This table holds calculated values for 10 crystals with the hcp structure. It gives their density and volume per atom. PBE+D3(BJ) in VASP 6.6.1 was used.

```
crystal	density (g/cm³)	volume per atom (Å³)
Re	21.1	14.7
Pt	21.3	15.2
Ni	9.3	10.5
Co	9.3	10.5
Ag	10.6	16.9
Rh	12.5	13.7
B	2.1	8.8
Cl	2.7	21.5
Os	22.5	14.0
Y	4.7	31.4
```

The density ranges from 2.1 g/cm³ for B to 22.5 g/cm³ for Os. The volume per atom and the density show no clear relation in this table. The density follows from two numbers: mean atomic mass and volume per atom. Take their ratio. With u and Å³, multiply by 1.6605 for g/cm³.